# Table of volume per atom and formation energy for crystals of space group C222

Here we give the volume per atom and formation energy of 12 crystals of space group C222. The values come from SevenNet-l3i5 calculations in SevenNet. Unlike the other columns, the mean atomic mass follows directly from the formula.

| crystal | volume per atom (Å³) | formation energy (eV/atom) | mean atomic mass (u) |
|---|---|---|---|
| Sc4GeSnTe8 | 30.580 | −0.837 | 99.43 |
| AgAuPb8 | 29.668 | −0.005 | 196.24 |
| CuAuSn8 | 25.475 | −0.028 | 121.02 |
| NiCuSn8 | 24.020 | −0.042 | 107.19 |
| Hf2TiO6 | 23.329 | −3.188 | 55.65 |
| Cr2MoSn6 | 20.638 | 0.333 | 101.36 |
| Si2SnO6 | 16.550 | −2.266 | 30.10 |
| ZrHf3Si8 | 16.222 | −0.544 | 70.95 |
| Ta3Si4Ge2 | 15.347 | −0.376 | 88.94 |
| ZrHfNb2O8 | 14.130 | −2.881 | 48.63 |
| Zr2HfTiO8 | 13.902 | −3.300 | 44.73 |
| Hf3TiO8 | 13.552 | −3.416 | 59.28 |

Sc4GeSnTe8 has the largest volume per atom in the table, 30.580 Å³. Hf3TiO8 has the smallest, 13.552 Å³. Crystals with a larger volume per atom mostly have a higher mean atomic mass as well. There are exceptions. Compare Si2SnO6 and Hf3TiO8: volume per atom 16.550 Å³ and 13.552 Å³, mean atomic mass 30.10 u and 59.28 u. Here the crystal with the larger volume per atom has the lower mean atomic mass, against the trend. Compare Hf2TiO6 with Ta3Si4Ge2 as well. Their volumes per atom are 23.329 Å³ and 15.347 Å³, so the volume per atom of Hf2TiO6 is larger. Their mean atomic masses are 55.65 u and 88.94 u. The mean atomic mass of Hf2TiO6 is thus lower, which again goes against the trend. The volume per atom averages 14.751 Å³ over the 3 crystals that contain zirconium. Over the other crystals it averages 22.129 Å³.